## Calculated formation energy and mean nearest-neighbour distance of crystals of three elements

The formation energy and mean nearest-neighbour distance of 7 crystals of three elements are listed in the table below. All values were calculated with LAK in VASP 6.6.1.

```
crystal,formation energy (eV/atom),mean nearest-neighbour distance (Å)
SrHfS3 (cubic perovskite),-1.97,2.70
MgZnSe2 (R-3m),-0.89,2.72
K3AuO (Pm-3m),-1.01,2.84
Sc2AsO (R-3m),-2.03,2.46
ScAlN2 (Cm),-1.59,2.06
Sc2AsS (R-3m),-1.74,2.70
Mg3ZnSe4 (P4/mmm),-1.11,2.72
```

A broad positive relation between formation energy and mean nearest-neighbour distance is seen: the crystals with a higher formation energy mostly show a larger mean nearest-neighbour distance. The tendency does not hold for ScAlN2 and SrHfS3. With a formation energy of −1.59 eV/atom, ScAlN2 exceeds SrHfS3 (−1.97 eV/atom), but its mean nearest-neighbour distance, 2.06 Å, is smaller than that of SrHfS3, 2.70 Å. The mean nearest-neighbour distance is largest for K3AuO (2.84 Å) and smallest for ScAlN2 (2.06 Å).